We use VASP with PBE+U to calculate the volume per atom, formation energy and band gap on the k-point mesh of 15 crystals that contain caesium. The table shows the results. Gaps under 0.1 eV are given as zero.

<table>
<tr><th>crystal</th><th>volume per atom (Å³)</th><th>formation energy (eV/atom)</th><th>gap on the k-point mesh (eV)</th></tr>
<tr><td>CsMg2V3O10 (P4/mmm)</td><td>12.83</td><td>−2.33</td><td>0.00</td></tr>
<tr><td>CsNiSnF7 (Cmcm)</td><td>15.54</td><td>−2.72</td><td>3.62</td></tr>
<tr><td>Cs2Li3MnO4 (Ibam)</td><td>15.67</td><td>−1.91</td><td>1.69</td></tr>
<tr><td>CsCrNiF6 (Imma)</td><td>15.95</td><td>−2.89</td><td>3.71</td></tr>
<tr><td>CsMgMnF6 (Imma)</td><td>16.11</td><td>−3.27</td><td>1.94</td></tr>
<tr><td>CsV2F7 (C2/c)</td><td>16.49</td><td>−3.23</td><td>2.17</td></tr>
<tr><td>CsMnFeF6 (Imma)</td><td>17.36</td><td>−2.92</td><td>1.44</td></tr>
<tr><td>Cs2TiFe3F12 (C2/m)</td><td>17.40</td><td>−3.07</td><td>1.24</td></tr>
<tr><td>CsNi2O3 (C2/m)</td><td>17.67</td><td>−1.08</td><td>0.32</td></tr>
<tr><td>Cs2MnCo2O4 (Cc)</td><td>17.68</td><td>−1.46</td><td>1.76</td></tr>
<tr><td>Cs3VMn2O8 (P-3m1)</td><td>17.81</td><td>−1.83</td><td>0.77</td></tr>
<tr><td>CsCrSiO4 (Pnma)</td><td>18.63</td><td>−2.56</td><td>1.46</td></tr>
<tr><td>Cs4Mn3CdF12 (R-3m)</td><td>18.92</td><td>−2.94</td><td>2.99</td></tr>
<tr><td>Cs4BaFe3F12 (R-3m)</td><td>20.19</td><td>−3.00</td><td>3.22</td></tr>
<tr><td>Cs6NiO4 (P6_3mc)</td><td>29.79</td><td>−1.14</td><td>0.80</td></tr>
</table>

In this table, the formation energy and the volume per atom show no clear relation. Of all the crystals here, Cs6NiO4 shows the largest volume per atom, at 29.79 Å³, while CsMg2V3O10 shows the smallest volume per atom, at 12.83 Å³.